## Computed surface energy and density of states near the Fermi level of films that contain copper

Covered here: 9 films that contain copper, each with its surface energy and density of states near the Fermi level as calculated by PBE in SIESTA.

```
crystal        crystal structure    film  surface energy (J/m²)  DOS within 0.2 eV of the Fermi level (states/eV per atom)
Al2Cu(101)                I4/mcm   9.5 Å                    1.3                                                      0.402
Co2Cu(110)                I4/mmm   9.0 Å                    2.4                                                      0.958
Ba2CuO3(100)                Immm   7.6 Å                    1.0                                                      0.144
CuAu3Sn4(100)               C2/m  16.5 Å                    0.9                                                      0.452
NiCu5(001)                  P2/m   6.2 Å                    1.7                                                      0.537
Al2CuRu(110)                Cmme   4.3 Å                    1.8                                                      0.521
FeCu3(110)                P4/mmm   5.4 Å                    2.0                                                      0.697
MnCu(11-20)                 R-3m   6.4 Å                    1.8                                                      0.751
TiCu(110)                 P4/nmm   8.8 Å                    2.0                                                      0.833
```

Co2Cu(110) has the highest surface energy in the table, at 2.4 J/m², and CuAu3Sn4(100) the lowest, at 0.9 J/m². Crystals with a higher density of states near the Fermi level mostly have a higher surface energy as well, though not without exceptions. CuAu3Sn4(100) and Al2Cu(101) run against this tendency: CuAu3Sn4(100) has the higher density of states near the Fermi level of the two (0.452 states/eV per atom against 0.402 states/eV per atom), yet its surface energy is lower (0.9 J/m² against 1.3 J/m²).